Below, 6 point defects in crystals that contain silicon with their distance to the site's neighbours and change in volume per atom, each value calculated at the vdW-DF3-opt2 level in Quantum ESPRESSO.

| crystal | crystal structure | defect | mean distance to neighbours (Å) | change in volume (%) |
|---|---|---|---|---|
| AlAgSiO4 | I-4 | Ge-doped, cell of 35 atoms | 1.7931 | 1.689 |
| SiC | zinc blende | S-doped, cell of 54 atoms | 2.2111 | 1.707 |
| CoSi2 | fluorite | Rh-doped, cell of 24 atoms | 2.3499 | 1.118 |
| CdCuAgSiTe4 | I-4 | Ga-doped, cell of 40 atoms | 2.6455 | 0.176 |
| Si | Ia-3 | Bi-doped, cell of 64 atoms | 2.7146 | 1.040 |
| BaSi2 | CdI2 type | 11.1% Na | 3.2740 | -0.435 |

There is an inverse tendency between distance to the site's neighbours and change in volume per atom. Where the distance to the site's neighbours is larger, the change in volume per atom is mostly smaller. S-doped SiC and Ge-doped AlAgSiO4 do not fit the tendency. The distance to the site's neighbours of S-doped SiC is larger (2.2111 Å against 1.7931 Å), while its change in volume per atom is larger (1.707 % against 1.689 %). Change in volume per atom ranges from -0.435 % for BaSi2 with 11.1% Na to 1.707 % for S-doped SiC.